Calculated maximum atomic spin moment and mean nearest-neighbour distance of crystals that contain titanium

This table presents the maximum atomic spin moment and mean nearest-neighbour distance of 9 crystals that contain titanium. The values were computed with PBE using the unnamed plane-wave code.

| crystal | max. spin moment of an atom (μB) | mean nearest-neighbour distance (Å) |
|---|---|---|
| TiFe2Pd (P4mm) | 2.9 | 2.567 |
| TiCoO3 (R-3) | 2.4 | 1.917 |
| Y4TiNi3O12 (P-1) | 1.4 | 2.024 |
| Ti3VO8 (P2/m) | 0.8 | 1.944 |
| TiAl2BiO6 (R32) | 0.7 | 1.965 |
| BaSrTiRuO6 (P4/nmm) | 0.6 | 2.143 |
| Ti2Nb3VN6 (Cm) | 0.3 | 2.100 |
| ZrTiFe2H2 (Amm2) | 0.3 | 1.875 |
| Ti3Ag (Cu3Au type) | 0.2 | 2.897 |

The values of the maximum atomic spin moment and the mean nearest-neighbour distance vary independently of each other in this table, as far as can be seen. At the upper end of the range of maximum atomic spin moments stands TiFe2Pd with 2.9 μB, and at the lower end Ti3Ag with 0.2 μB.